**Crystals that contain strontium and their calculated elastic constant C12, effective electron mass and elastic constant C44**

For 6 crystals that contain strontium, the elastic constant C12, effective electron mass and elastic constant C44 were calculated with LAK, using VASP 6.6.1, and are collected in the table that follows. Unlike the other columns, the mean atomic mass is not calculated but obtained from the formula of each crystal.

| crystal | mean atomic mass (u) | C12 (GPa) | electron mass (mₑ) | C44 (GPa) |
|---|---|---|---|---|
| SrHfSe3 | 100.6 | 38 | 0.25 | 25.84 |
| SrHfS3 | 72.5 | 43 | 0.29 | 33.58 |
| SrZrO3 | 45.4 | 79 | 0.53 | 79.21 |
| SrHfO3 | 62.8 | 85 | 0.50 | 90.42 |
| SrSnO3 | 50.9 | 95 | 0.24 | 95.88 |
| SrTiO3 | 36.7 | 101 | 0.65 | 108.94 |

Of the crystals in the table, SrTiO3 has the highest elastic constant C12, at 101 GPa, and SrHfSe3 the lowest, at 38 GPa. Arranged by elastic constant C12, the crystals keep the same order that they have when arranged by elastic constant C44. The series SrTiO3 101 GPa, SrZrO3 79 GPa, SrHfO3 85 GPa differs only in one element, taken from successive rows of the same group. Along it, the elastic constant C12 does not vary monotonically.